Below you find the formation energy, net spin moment per atom and volume per atom of 9 crystals of space group Pmm2 that contain rhodium. None of these values were measured. They were calculated with PBEsol in VASP.

| crystal | formation energy (eV/atom) | net moment per atom (μB) | volume per atom (Å³) |
|---|---|---|---|
| Al8Co3Cu3Rh2 | -0.59 | 0.036 | 12.3 |
| Al6CoNi3Rh2 | -0.78 | 0.037 | 12.2 |
| CoCu2RhIr2 | 0.13 | 0.354 | 12.6 |
| NiPd2Rh | 0.08 | 0.406 | 13.4 |
| CoCu2Pt2Rh | 0.00 | 0.513 | 13.0 |
| CoNi2Cu2Rh | 0.10 | 0.596 | 11.3 |
| Co2NiRh | 0.04 | 1.186 | 11.4 |
| Co6NiRh | 0.02 | 1.367 | 10.9 |
| Co11Rh | 0.02 | 1.503 | 10.7 |

Now compare the net spin moment per atom with the volume per atom. Crystals with a larger net spin moment per atom mostly have a smaller volume per atom. This is a tendency, not a strict rule. The trend has exceptions, and NiPd2Rh and Al8Co3Cu3Rh2 are one example. NiPd2Rh has a larger net spin moment per atom than Al8Co3Cu3Rh2 (0.406 μB versus 0.036 μB). Still, the volume per atom of NiPd2Rh is larger (13.4 Å³ versus 12.3 Å³).